Films with (110) faces that contain tantalum: mean nearest-neighbour distance and surface energy

Below are EAM results for 13 films with (110) faces that contain tantalum. The calculations were run in LAMMPS and give the mean nearest-neighbour distance and surface energy of each crystal.

\begin{tabular}{lrrrr}
\hline
crystal & crystal structure & film & mean nearest-neighbour distance (Å) & surface energy (J/m²) \\
\hline
TaMo2(110) & Fmmm & 3.9 Å & 2.6281 & 2.53 \\
TaMo4(110) & I4/m & 9.9 Å & 2.7188 & 2.44 \\
TaW3(110) & Fm-3m & 6.7 Å & 2.7399 & 2.41 \\
TaWMo2(110) & Heusler & 6.8 Å & 2.7258 & 2.29 \\
Ta2W2Mo(110) & I4mm & 4.6 Å & 2.7200 & 2.19 \\
TaW(110) & CsCl type & 4.6 Å & 2.7505 & 2.18 \\
Ta3Co2Mo(110) & Fmm2 & 4.2 Å & 2.6022 & 2.13 \\
TaNi2(110) & I4/mmm & 4.5 Å & 2.4634 & 2.04 \\
Ta2Ni3(110) & P4/nmm & 4.4 Å & 2.5040 & 1.97 \\
TiTa3(110) & Fm-3m & 7.0 Å & 2.8000 & 1.82 \\
Ta(110) & bcc & 18.5 Å & 2.8506 & 1.76 \\
TiTa(110) & CsCl type & 11.6 Å & 2.8186 & 1.69 \\
TaCo2Ag(110) & Heusler & 8.5 Å & 2.5743 & 1.59 \\
\hline
\end{tabular}

No clear trend links the mean nearest-neighbour distance to the surface energy here. Splitting the table helps here. The 5 crystals that contain molybdenum average 2.32 J/m² in surface energy, and the rest average 1.93 J/m². Of all crystals listed, TaMo2(110) has the highest surface energy (2.53 J/m²). TaCo2Ag(110) has the lowest surface energy (1.59 J/m²).